# Defect formation energy, maximum shift of a host atom and outward shift of the neighbours across cadmium vacancies

For each of 13 cadmium vacancies, we calculated the defect formation energy, maximum shift of a host atom and outward shift of the neighbours with r2SCAN, using the unnamed plane-wave code.

```
crystal      crystal structure                                               defect  defect formation energy (eV)  max. shift of a host atom (Å)  mean outward shift of neighbours (Å)
CdPbAs2                  I-42d                         Cd vacancy, cell of 31 atoms                         2.378                          0.373                                -0.360
ZnCd5Te5S                 P3m1           Cd vacancy (site 3 of 5), cell of 35 atoms                         2.939                          0.277                                -0.230
Cd4Hg2Se5S                  Cm           Cd vacancy (site 1 of 4), cell of 35 atoms                         3.470                          0.273                                -0.216
Cd3Hg2S5                   R3m           Cd vacancy (site 3 of 3), cell of 29 atoms                         4.221                          0.216                                -0.111
Zn3Cd4SeS6                 R3m           Cd vacancy (site 2 of 4), cell of 41 atoms                         4.239                          0.193                                -0.186
MgCd5S6                   P3m1           Cd vacancy (site 5 of 5), cell of 47 atoms                         4.780                          0.186                                -0.083
MgZnCd2TeS3                 Pm  Cd vacancy (next to 3 S and 1 Te), cell of 31 atoms                         3.756                          0.182                                -0.134
CdCu2SnS4                I-42m                         Cd vacancy, cell of 31 atoms                         2.281                          0.153                                -0.151
Zn2Cd2SeS3                P3m1           Cd vacancy (site 1 of 2), cell of 31 atoms                         4.183                          0.150                                -0.097
Cd3Pd               Cu3Au type                         Cd vacancy, cell of 31 atoms                         0.199                          0.145                                -0.059
ZnCd6Se3S4                 R3m           Cd vacancy (site 4 of 6), cell of 41 atoms                         4.433                          0.135                                -0.073
Cd4SeS3                   Pmm2           Cd vacancy (next to 4 S), cell of 31 atoms                         4.531                          0.104                                -0.059
Cd6Se5S                     R3           Cd vacancy (site 4 of 4), cell of 23 atoms                         4.038                          0.093                                -0.087
```

There is a general trend for the maximum shift of a host atom to fall as the outward shift of the neighbours rises, although it does not hold for every crystal. The rule does not hold for every pair. Although the Cd vacancy in Cd3Pd has the larger outward shift of the neighbours (-0.059 Å, compared with -0.087 Å for the Cd vacancy in Cd6Se5S), its maximum shift of a host atom of 0.145 Å is larger than the 0.093 Å of the Cd vacancy in Cd6Se5S. At the two ends of the maximum shift of a host atom range stand the Cd vacancy in CdPbAs2, at the top with 0.373 Å, and the Cd vacancy in Cd6Se5S, at the bottom with 0.093 Å.